For 12 point defects in crystals that contain arsenic the maximum gap near the Fermi level, outward shift of the neighbours and maximum shift of a host atom were computed with PBEsol, using VASP, and the results are listed below.

| crystal | crystal structure | defect | max. gap near the Fermi level (eV) | mean outward shift of neighbours (Å) | max. shift of a host atom (Å) |
|---|---|---|---|---|---|
| AlGa2AsP2 | Imm2 | As-on-Ga antisite (next to 4 P), cell of 30 atoms | 0.5 | 0.138 | 0.15 |
| Al3Sb2As | Imm2 | Al-on-As antisite, cell of 30 atoms | 0.6 | 0.064 | 0.13 |
| Al2GaSb2As | Imm2 | Ga-on-As antisite, cell of 30 atoms | 0.5 | -0.015 | 0.09 |
| Al5As4P | Cm | P-on-As antisite (site 4 of 4), cell of 30 atoms | 1.3 | -0.064 | 0.07 |
| B3AsP2 | I-4m2 | B vacancy (next to 2 As and 2 P), cell of 29 atoms | 0.4 | -0.067 | 0.20 |
| Al2GaAs2P | P3m1 | Al vacancy (next to 1 As and 3 P), cell of 23 atoms | 1.2 | -0.172 | 0.37 |
| Al4GaInAs6 | C222 | As vacancy (next to 2 Al, 1 Ga and 1 In), cell of 23 atoms | 0.3 | -0.175 | 0.96 |
| Sb3AsSe3 | R3m | As vacancy, cell of 27 atoms | 0.3 | -0.180 | 1.11 |
| Ga3AsP2 | P-4m2 | As vacancy, cell of 23 atoms | 0.2 | -0.207 | 0.81 |
| AlAs | I-4m2 | Al vacancy, −1% biaxial strain in the (001) plane, cell of 31 atoms | 1.0 | -0.247 | 0.28 |
| In4As3P | P-43m | P vacancy, cell of 31 atoms | 0.4 | -0.250 | 0.25 |
| Al3In2SbAs4 | R3m | In vacancy (next to 3 As and 1 Sb), cell of 29 atoms | 0.2 | -0.405 | 0.48 |

In most cases, a crystal whose maximum shift of a host atom is larger has a maximum gap near the Fermi level that is smaller. An example that does not fit is the Al vacancy in Al2GaAs2P against the As-on-Ga antisite in AlGa2AsP2: 0.37 Å against 0.15 Å in maximum shift of a host atom, but 1.2 eV against 0.5 eV in maximum gap near the Fermi level, so the maximum gap near the Fermi level of the Al vacancy in Al2GaAs2P is larger. The 8 crystals that contain aluminium have a mean maximum gap near the Fermi level of 0.7 eV, while the rest average 0.3 eV.